Films with (11-20) faces that contain nitrogen: electron affinity, minimum direct gap and ionisation energy

The table lists the electron affinity, minimum direct gap and ionisation energy of 14 films with (11-20) faces that contain nitrogen, which we calculate with LDA in GPAW 26.7.0. We use crystal structures that were previously relaxed with PBE.

```
crystal,crystal structure,film,electron affinity (eV),minimum direct gap (eV),ionisation energy (eV)
ScAlN2(11-20),R-3m,9.2 Å,3.213,1.32,4.1
BN(11-20),wurtzite,8.9 Å,3.232,4.13,6.9
AlGaAsN(11-20),P3m1,3.6 Å,3.334,2.11,5.4
GaAlN2(11-20),P3m1,9.5 Å,3.918,2.24,6.2
In2B2P3N(11-20),–,"7 Å, N at the surface",4.152,0.75,4.9
Ga2In2SbAsN2(11-20),–,"7 Å, Sb at the surface",4.351,0.45,4.6
ZnSiN2(11-20),P3m1,9.2 Å,4.410,1.06,5.5
Al2PN(11-20),R3m,5.2 Å,4.577,0.74,5.3
AlGaPN(11-20),P3m1,7.1 Å,4.627,0.96,5.6
Ga2In2AsPN2(11-20),–,"7 Å, P at the surface",4.641,0.49,4.9
InAlN2(11-20),R3m,10.0 Å,4.711,0.92,5.5
Ga2PN(11-20),P3m1,5.3 Å,4.744,1.06,5.6
In2PN(11-20),P3m1,9.7 Å,5.016,0.42,5.3
GaInAsN(11-20),P3m1,5.7 Å,5.050,0.62,5.4
```

The electron affinity and the minimum direct gap run in opposite directions, with a larger electron affinity generally going with a smaller minimum direct gap. Compared with Ga2In2SbAsN2(11-20), Ga2PN(11-20) has a larger electron affinity (4.744 eV against 4.351 eV) but a larger minimum direct gap (1.06 eV against 0.45 eV), contrary to the trend. For the 6 crystals that contain indium, we find a mean electron affinity of 4.654 eV. The remaining crystals average 4.007 eV. The largest electron affinity belongs to GaInAsN(11-20), with 5.050 eV. At the other end, the electron affinity of ScAlN2(11-20) is smallest, with 3.213 eV. ScAlN2(11-20) and BN(11-20) have nearly the same electron affinity (3.213 eV and 3.232 eV), but their minimum direct gap differs clearly (1.32 eV against 4.13 eV).